Below are Fermi velocity, electron mean free path at 300 K and longitudinal speed of sound for 19 crystals that contain molybdenum. These are calculated values, obtained with PBEsol in the unnamed plane-wave code.

| crystal | structure | mean Fermi velocity (×10⁵ m/s) | electron mean free path at 300 K (nm) | longitudinal speed of sound (km/s) |
|---|---|---|---|---|
| WMoGe | R3m | 3.414 | 3 | 4.62 |
| TaMo | Cmmm | 7.006 | 13 | 5.04 |
| TaW2Mo | P4/mmm | 7.887 | 27 | 5.21 |
| ZrTiIrMo | F-43m | 3.650 | 5 | 5.40 |
| TaWMo2 | P2/m | 7.593 | 25 | 5.49 |
| PtWMo2 | P4/mmm | 6.057 | 5 | 5.51 |
| Nb2Mo | P-3m1 | 5.587 | 8 | 5.53 |
| TiNbMo2 | P2/m | 3.919 | 4 | 5.71 |
| Mo2SbAs | P-6m2 | 4.723 | 6 | 5.74 |
| Ti2GaMo | P4/mmm | 3.662 | 5 | 5.78 |
| NbWMo2 | Cmmm | 7.225 | 19 | 5.86 |
| TiVIrMo | F-43m | 3.208 | 18 | 6.05 |
| NbCo2Mo | Cmmm | 4.148 | 5 | 6.08 |
| TaMoAsC | P3m1 | 3.119 | 5 | 6.21 |
| TiNbRuMo | F-43m | 4.041 | 6 | 6.25 |
| TiMo3 | Cmmm | 4.550 | 7 | 6.26 |
| NbMo3 | Immm | 7.149 | 18 | 6.36 |
| Mo2AsN | P-6m2 | 4.536 | 4 | 6.97 |
| VMoN2 | Imm2 | 4.120 | 8 | 9.38 |

- The Fermi velocity does not follow the longitudinal speed of sound in any clear way in these data.
- With 6.26 km/s and 6.36 km/s, the longitudinal speeds of sound of TiMo3 and NbMo3 nearly match. Their Fermi velocities, 4.550 ×10⁵ m/s and 7.149 ×10⁵ m/s, do not.
- VMoN2 has the highest longitudinal speed of sound in the table, at 9.38 km/s. WMoGe has the lowest, at 4.62 km/s.